Below: outward shift of the neighbours, maximum shift of a host atom, maximum atomic spin moment and defect formation energy for 8 point defects in crystals that contain sulfur, as calculated with rev-vdW-DF2 in VASP.

```json
[
  {"crystal": "MoSeS", "crystal structure": "P-6m2", "defect": "Mo-on-S antisite, +2% biaxial strain in the (0001) plane, cell of 24 atoms", "mean outward shift of neighbours (Å)": -0.060, "max. shift of a host atom (Å)": 0.093, "max. spin moment of an atom (μB)": 1.67, "defect formation energy (eV)": 5.25},
  {"crystal": "W3MoS8", "crystal structure": "Pmm2", "defect": "Mo-on-S antisite (site 3 of 4), cell of 24 atoms", "mean outward shift of neighbours (Å)": -0.049, "max. shift of a host atom (Å)": 0.068, "max. spin moment of an atom (μB)": 1.65, "defect formation energy (eV)": 5.35},
  {"crystal": "W3Se2S4", "crystal structure": "Cm", "defect": "W-on-Se antisite (site 2 of 2), cell of 27 atoms", "mean outward shift of neighbours (Å)": -0.033, "max. shift of a host atom (Å)": 0.101, "max. spin moment of an atom (μB)": 1.31, "defect formation energy (eV)": 5.68},
  {"crystal": "MoSnS4", "crystal structure": "P-6m2", "defect": "Mo vacancy, +2.4% biaxial strain in the (0001) plane, cell of 23 atoms", "mean outward shift of neighbours (Å)": 0.152, "max. shift of a host atom (Å)": 0.171, "max. spin moment of an atom (μB)": 0.24, "defect formation energy (eV)": 5.39},
  {"crystal": "BiSCl", "crystal structure": "Pnma", "defect": "Bi vacancy, cell of 23 atoms", "mean outward shift of neighbours (Å)": -0.514, "max. shift of a host atom (Å)": 2.264, "max. spin moment of an atom (μB)": 0.18, "defect formation energy (eV)": 3.14},
  {"crystal": "Al4Se3S", "crystal structure": "Cm", "defect": "Al-on-S antisite, cell of 32 atoms", "mean outward shift of neighbours (Å)": 0.391, "max. shift of a host atom (Å)": 0.589, "max. spin moment of an atom (μB)": 0.06, "defect formation energy (eV)": 4.58},
  {"crystal": "TiMoTe2S2", "crystal structure": "P-6m2", "defect": "S vacancy, cell of 23 atoms", "mean outward shift of neighbours (Å)": 0.296, "max. shift of a host atom (Å)": 1.408, "max. spin moment of an atom (μB)": 0.00, "defect formation energy (eV)": 1.32},
  {"crystal": "VMoSe2S2", "crystal structure": "P3m1", "defect": "Mo-on-Se antisite (next to 3 V), cell of 24 atoms", "mean outward shift of neighbours (Å)": 0.115, "max. shift of a host atom (Å)": 0.396, "max. spin moment of an atom (μB)": 0.00, "defect formation energy (eV)": 2.94}
]
```

The highest defect formation energy in the table was found for the W-on-Se antisite in W3Se2S4, at 5.68 eV. The lowest defect formation energy was that of the S vacancy in TiMoTe2S2, at 1.32 eV. In most cases, a crystal with a larger maximum atomic spin moment also showed a higher defect formation energy. Against this tendency, the defect formation energy of the Mo-on-S antisite in MoSeS (5.25 eV) was lower than that of the W-on-Se antisite in W3Se2S4 (5.68 eV), even though the Mo-on-S antisite in MoSeS had the larger maximum atomic spin moment (1.67 μB against 1.31 μB).

The defects were neutral. Their energies were taken with atoms exchanged with the pure elements.